Results for point defects in crystals that contain antimony: change in volume per atom and distance to the site's neighbours

In this experiment the change in volume per atom and distance to the site's neighbours of 14 point defects in crystals that contain antimony were computed with rev-vdW-DF2, and VASP 6.6.1 was used for all runs. The table collects the results.

```
crystal      crystal structure                                              defect  change in volume (%)  mean distance to neighbours (Å)
Sb4Te3Se3                  P-1                          Sn-doped, cell of 30 atoms                 −0.31                           3.0529
Sb2Te3                    R-3m                                            8.33% Si                 −4.08                           2.7488
SnBiSbTe4                  R3m                          Ge-doped, cell of 28 atoms                 −2.20                           3.0668
BiSbTeSe2                   Cm                           P-doped, cell of 30 atoms                 −1.67                           2.7302
GeBi3SbTe7                P3m1                                            14.3% As                 −5.15                           2.8761
AlAgSb2Te5                P3m1                          Sn-doped, cell of 36 atoms                  1.41                           3.0634
Bi2Sb2Te5Se                 Cm                           S-doped, cell of 30 atoms                 −1.12                           2.7753
Bi3SbTe6                   R3m                                            16.7% As                 −5.74                           2.8764
SnBiSbSe4                  R3m                          Cl-doped, cell of 28 atoms                  0.50                           3.1093
GeSnSb4Te8                R-3m                                            4.17% As                 −1.93                           2.8840
Sb4Te5Se                  P2/m                                            12.5% Si                 −3.10                           2.9169
Sb2Te2S                    R3m  12.5% Bi, +1.2% biaxial strain in the (0001) plane                 −0.10                           3.1697
GeSb2Te3Se                 R3m                          Bi-doped, cell of 28 atoms                 −0.55                           3.0181
GeSb2Se4                   R3m                                             6.25% I                  2.39                           3.2048
```

In the change in volume per atom column, the top value is found for GeSb2Se4 with 6.25% I and the bottom value for Bi3SbTe6 with 16.7% As, 2.39 % and −5.74 % respectively. As a rule, where the change in volume per atom is larger, the distance to the site's neighbours is larger too. The change in volume per atom of P-doped BiSbTeSe2 is larger than that of Bi3SbTe6 with 16.7% As, −1.67 % compared with −5.74 %, and still its distance to the site's neighbours is smaller: 2.7302 Å for P-doped BiSbTeSe2, 2.8764 Å for Bi3SbTe6 with 16.7% As. The comparison of S-doped Bi2Sb2Te5Se with Sb4Te5Se with 12.5% Si shows yet another exception of the same kind. With −1.12 %, S-doped Bi2Sb2Te5Se has the larger change in volume per atom (against −3.10 % for Sb4Te5Se with 12.5% Si), and still its distance to the site's neighbours, 2.7753 Å, is smaller than the 2.9169 Å obtained for Sb4Te5Se with 12.5% Si.